The table holds 9 crystals of space group P-3m1 with their mean nearest-neighbour distance and maximum zone-centre phonon frequency without LO shift, all calculated with r2SCAN using VASP 6.6.1.

| crystal | mean nearest-neighbour distance (Å) | max. phonon at Γ, no LO shift (cm⁻¹) |
|---|---|---|
| AlGaAg2O4 | 1.9947 | 743.2 |
| ScInCu2O4 | 1.9108 | 739.8 |
| GaInAg2O4 | 2.0793 | 669.0 |
| YSc2N3 | 2.3069 | 634.3 |
| GaIn2N3 | 2.2395 | 585.2 |
| Mg2CdN2 | 2.1799 | 513.2 |
| Si5Ge | 2.3648 | 512.7 |
| AlAuTe2 | 2.8830 | 235.7 |
| TaW2 | 2.7695 | 192.2 |

Where the mean nearest-neighbour distance is larger, the maximum zone-centre phonon frequency without LO shift is usually lower. The rule is not strict. One exception is YSc2N3: its mean nearest-neighbour distance is larger than that of Mg2CdN2 (2.3069 Å against 2.1799 Å), yet its maximum zone-centre phonon frequency without LO shift is higher (634.3 cm⁻¹ against 513.2 cm⁻¹). I split the table: the 3 crystals that contain oxygen average 717.3 cm⁻¹ in maximum zone-centre phonon frequency without LO shift, the remaining ones 445.6 cm⁻¹.